# Calculated densities of states near the Fermi level for crystals that contain carbon

The table lists 11 crystals that contain carbon together with their densities of states near the Fermi level, as calculated with SCAN in VASP. All geometries come from an earlier relaxation with r2SCAN. The mean atomic mass in the table follows from the formula alone, so no calculation was needed for it.

```
crystal	structure	mean atomic mass (u)	DOS within 0.2 eV of the Fermi level (states/eV per atom)
V2AlC	P6_3/mmc	35.2	0.546
NbSi2C3	I-4m2	30.9	0.440
Ti3CN2	Immm	30.6	0.349
W2Ge3C5	I-4m2	64.6	0.333
ZrTiWC2	R3m	69.4	0.297
Hf3C2	P6_3/mmc	111.9	0.245
Hf2SiC	Pmmn	99.3	0.230
Si2Ge3Sn2C	R3m	65.4	0.164
Si4SnC	P3m1	40.5	0.163
SiC	Cm	20.0	0.148
Si9C	R3m	26.5	0.028
```

The density of states near the Fermi level ranges from 0.028 states/eV per atom for Si9C up to 0.546 states/eV per atom for V2AlC. Put side by side, the density of states near the Fermi level and mean atomic mass values show no clear pattern. Splitting the table, we find a mean density of states near the Fermi level of 0.196 states/eV per atom for the 6 crystals that contain silicon and 0.354 states/eV per atom for the others.